## Exercise: mean nearest-neighbour distance and surface energy for films with (100) faces that contain silicon

We look at 12 films with (100) faces that contain silicon. The table gives their mean nearest-neighbour distance and surface energy. The values were calculated in MACE with MACE-MPA-0.

```
crystal	crystal structure	film	mean nearest-neighbour distance (Å)	surface energy (J/m²)
Ni2SiGe(100)	P2_1	4.5 Å	2.38	0.793
TiSiO4(100)	C2/m	4.4 Å	1.77	1.038
CaMnSi(100)	P4/nmm	5.9 Å	2.55	1.102
CeCu2SiGe(100)	I4mm	4.1 Å	2.50	1.290
CoNiSi4(100)	Pmmn	5.6 Å	2.30	1.416
NiPdSi2(100)	Pmn2_1	8.5 Å	2.33	1.543
Co2SiGe(100)	C2/m	5.8 Å	2.34	1.666
ThFe2Si2(100)	I4/mmm	8.0 Å	2.39	1.843
NiSi(100)	Pnma	7.6 Å	2.29	2.027
Zr2Si(100)	I4/mcm	9.8 Å	2.74	2.213
W2MoSi6(100)	C2/m	15.6 Å	2.58	2.224
Co3NiSi4(100)	P2_1	8.9 Å	2.27	2.231
```

Sort the crystals by mean nearest-neighbour distance. The surface energy then rises and falls without a clear trend.